The following table gives the maximum atomic spin moment and volume per atom for 8 crystals that contain oxygen. The values are results of PBEsol calculations run in SIESTA.

| crystal | structure | max. spin moment of an atom (μB) | volume per atom (Å³) |
|---|---|---|---|
| ZnNi2O4 | spinel | 0.769 | 9.72 |
| HfTi2VO8 | Pm | 0.847 | 16.41 |
| CoO | R-3m | 2.314 | 8.79 |
| LaFe2SbO6 | R3 | 3.494 | 11.41 |
| MnFeRuBiO6 | R3 | 3.674 | 11.27 |
| MnFe2BiO6 | R3 | 3.821 | 11.28 |
| Li3Fe3PtO8 | R-3m | 3.843 | 9.89 |
| MnO | I-4m2 | 4.027 | 12.02 |

Within this set, the maximum atomic spin moment shows no evident dependence on the volume per atom. Although the volume per atom of ZnNi2O4 (9.72 Å³) is close to that of Li3Fe3PtO8 (9.89 Å³), the two differ clearly in maximum atomic spin moment, with 0.769 μB against 3.843 μB.